### Films that contain oxygen: mean nearest-neighbour distance and surface energy

The table gives mean nearest-neighbour distance and surface energy of 9 films that contain oxygen. These are calculated values, obtained with MACE-MPA-0 in MACE.

| crystal | crystal structure | film | mean nearest-neighbour distance (Å) | surface energy (J/m²) |
|---|---|---|---|---|
| ZnCdO2(110) | P4/mmm | 9.1 Å | 2.2032 | 0.37 |
| ScAlO3(11-20) | R3c | 7.7 Å | 1.8896 | 1.41 |
| In2O3(010) | Pbcn | 11.2 Å | 2.1398 | 1.29 |
| IrWO4(010) | Cmmm | 6.8 Å | 2.0225 | 0.79 |
| Al4GeO8(001) | C2/m | 22.7 Å | 1.8058 | 1.27 |
| Ca4P2O(100) | I4/mmm | 11.1 Å | 2.5480 | 0.79 |
| PtRuO4(100) | Cmmm | 9.7 Å | 1.9650 | 0.98 |
| HfO2(001) | P2_1/c | 5.3 Å | 1.9844 | 0.98 |
| HfTiO4(100) | P2_1 | 14.8 Å | 1.9617 | 1.13 |

The mean nearest-neighbour distance ranges from 1.8058 Å for Al4GeO8(001) to 2.5480 Å for Ca4P2O(100). In most cases, a larger mean nearest-neighbour distance goes with a lower surface energy. The trend fails for In2O3(010) and PtRuO4(100). Of the two, In2O3(010) has the larger mean nearest-neighbour distance, at 2.1398 Å against 1.9650 Å. Yet its surface energy of 1.29 J/m² is higher than the 0.98 J/m² of PtRuO4(100).